## Sheets that contain sulfur: energy above the bulk, electron affinity and ionisation energy

Calculated with PBE+D3(BJ) in GPAW, the energy above the bulk, electron affinity and ionisation energy of 7 sheets that contain sulfur are collected in the table below.

\begin{tabular}{lrrrr}
\hline
crystal & form & energy above the bulk (J/m²) & electron affinity (eV) & ionisation energy (eV) \\
\hline
WS2 & 5 layers & 0.6 & 4.082 & 5.071 \\
Sc2Sb2Te3S3 & single layer & 0.4 & 4.219 & 5.099 \\
MnS2 & 2 layers & 0.5 & 5.115 & 5.622 \\
W2MoS6 & single layer & 0.5 & 3.956 & 5.774 \\
Bi4Se5S & single layer & 0.4 & 4.994 & 5.892 \\
ZrSnS4 & 2 layers & 0.4 & 6.334 & 6.555 \\
HfSn3S8 & 2 layers & 0.3 & 5.758 & 6.572 \\
\hline
\end{tabular}

The ionisation energy and the energy above the bulk tend to move in opposite directions: crystals with a higher ionisation energy mostly show a lower energy above the bulk. The tendency does not hold for W2MoS6 and Sc2Sb2Te3S3. Of the two, W2MoS6 has the higher ionisation energy (5.774 eV against 5.099 eV), while its energy above the bulk is higher: 0.5 J/m² against 0.4 J/m². Among these crystals, HfSn3S8 has the highest ionisation energy, at 6.572 eV, while WS2 has the lowest, at 5.071 eV.